# Calculated band gap, density and volume per atom for crystals that contain phosphorus

For 14 crystals that contain phosphorus, the table reports the band gap, density and volume per atom. These are calculated values: VASP 6.6.1 was used with revTPSS throughout.

```
crystal              band gap (eV)  density (g/cm³)  volume per atom (Å³)
Ca2MgP2O8 (R-3m)              4.96              3.4                  11.1
B4AsP3 (Amm2)                 1.01              3.6                  12.1
GaB3P4 (P-43m)                0.35              3.4                  13.6
TaWMoP3 (P3m1)                0.00             10.5                  14.6
TaNb7P8 (Fmm2)                0.00              7.1                  15.7
SnP (rock salt)               0.00              5.9                  21.2
Al4SbAsP2 (Pmm2)              0.52              3.3                  23.2
Al4SbAsP2 (Pm)                0.56              3.3                  23.2
Al2In2AsP3 (Amm2)             1.37              4.0                  23.6
Al4SbAs2P (R3m)               0.42              3.6                  23.9
GaIn2As2P (I-4m2)             0.18              5.2                  25.7
Ca3PCl3 (Pm-3m)               1.94              2.3                  26.3
Al2In2SbAs2P (Pmm2)           0.71              4.6                  26.4
In4SbAsP2 (Pmm2)              0.00              5.2                  28.7
```

The density ranges from 2.3 g/cm³ for Ca3PCl3 to 10.5 g/cm³ for TaWMoP3. In most cases, a crystal whose density is higher has a band gap that is smaller, although there are exceptions. Al2In2AsP3 and Al4SbAsP2 (Pmm2) go against this tendency. The density of Al2In2AsP3 (4.0 g/cm³) is higher than that of Al4SbAsP2 (Pmm2) (3.3 g/cm³), yet its band gap (1.37 eV) is larger than the band gap of Al4SbAsP2 (Pmm2) (0.52 eV).